Films with (10-10) faces: calculated minimum direct gap, ionisation energy and electron affinity

For 10 films with (10-10) faces, the minimum direct gap, ionisation energy and electron affinity listed in the table are results of calculations carried out with GPAW at the PBEsol+D3 level. The structures had been optimised beforehand with PBEsol, a different method from that of the present calculations.

```
crystal          crystal structure                     film  minimum direct gap (eV)  ionisation energy (eV)  electron affinity (eV)
Ge(10-10)                 P6_3/mmc         13.8 Å, H-capped                     0.51                    4.16                    3.73
Al4SbAs3(10-10)                  –  14 Å, Sb at the surface                     0.77                    4.50                    3.85
InSb(10-10)               wurtzite                   15.9 Å                     0.39                    4.53                    4.14
Al4As3N(10-10)                   –   14 Å, N at the surface                     0.91                    4.83                    3.92
AlAs(10-10)                      –  14 Å, As at the surface                     1.56                    5.36                    3.96
Al4As3P(10-10)                   –   14 Å, P at the surface                     1.64                    5.50                    3.99
ZnO(10-10)                       –    8 Å, O at the surface                     0.98                    5.86                    4.88
Al5GaN6(10-10)                P31m                   14.1 Å                     2.99                    5.92                    2.93
AlInO3(10-10)             P6_3/mmc                    5.6 Å                     1.55                    6.15                    4.60
MgSe(10-10)               wurtzite                   14.6 Å                     2.55                    6.24                    3.70
```

The data suggest that the ionisation energy is generally higher in crystals whose minimum direct gap is larger. One departure from the trend concerns AlAs(10-10) and ZnO(10-10). Although the minimum direct gap of AlAs(10-10) is larger, at 1.56 eV compared with 0.98 eV, its ionisation energy is lower, 5.36 eV against 5.86 eV. A similar exception appears for Al4As3P(10-10) and AlInO3(10-10). Here Al4As3P(10-10) shows the larger minimum direct gap (1.64 eV versus 1.55 eV), and yet the ionisation energy of Al4As3P(10-10), 5.50 eV, is lower than the 6.15 eV obtained for AlInO3(10-10). The largest minimum direct gap in the set belongs to Al5GaN6(10-10) (2.99 eV), and the smallest to InSb(10-10) (0.39 eV).